Survey of films with (110) faces that contain silicon with respect to mean nearest-neighbour distance and surface energy

This section reports calculated mean nearest-neighbour distance and surface energy for 19 films with (110) faces that contain silicon. All values were obtained with SevenNet-0 as implemented in SevenNet 0.13.0.

```
crystal         crystal structure    film  mean nearest-neighbour distance (Å)  surface energy (J/m²)
SnSiO4(110)                C222_1  15.8 Å                                 1.70                  0.498
ThSiO4(110)              I4_1/amd  10.1 Å                                 1.77                  1.106
SiGeO4(110)                I4_1md   6.5 Å                                 1.78                  0.816
CoMoSi(110)          half-Heusler   3.9 Å                                 2.19                  1.912
CoNiSi2(110)               Pmc2_1   8.2 Å                                 2.27                  1.257
CoSi2(110)               fluorite   9.4 Å                                 2.27                  0.986
NiPdSi2(110)               P2_1/m   8.6 Å                                 2.29                  1.122
NiSi(110)                   P2_13   9.6 Å                                 2.30                  0.691
NiSi2(110)               fluorite   9.6 Å                                 2.31                  0.834
CoAuSi2(110)               Pmc2_1   9.0 Å                                 2.32                  0.728
Co3Ru2Si5(110)             P4/mmm   6.1 Å                                 2.37                  0.777
CoRuSi2(110)               P4/mmm   8.1 Å                                 2.38                  0.770
LaNi2SiGe(110)               I4mm   6.2 Å                                 2.43                  1.062
CdCo2Si(110)               P4/mmm   5.9 Å                                 2.44                  1.438
CrSi2(110)                 I4/mmm  13.1 Å                                 2.45                  1.612
PdSi(110)                  P4/nmm   9.6 Å                                 2.46                  0.512
TiNbSi4(110)                 F222   8.3 Å                                 2.54                  1.919
TiWSi2Ge2(110)               F222   8.2 Å                                 2.55                  1.450
WSiGe(110)                   I4mm  13.8 Å                                 2.56                  0.939
```

In this table, the surface energy shows no clear dependence on the mean nearest-neighbour distance. Of the crystals in the table, TiNbSi4(110) has the highest surface energy at 1.919 J/m², and SnSiO4(110) the lowest at 0.498 J/m².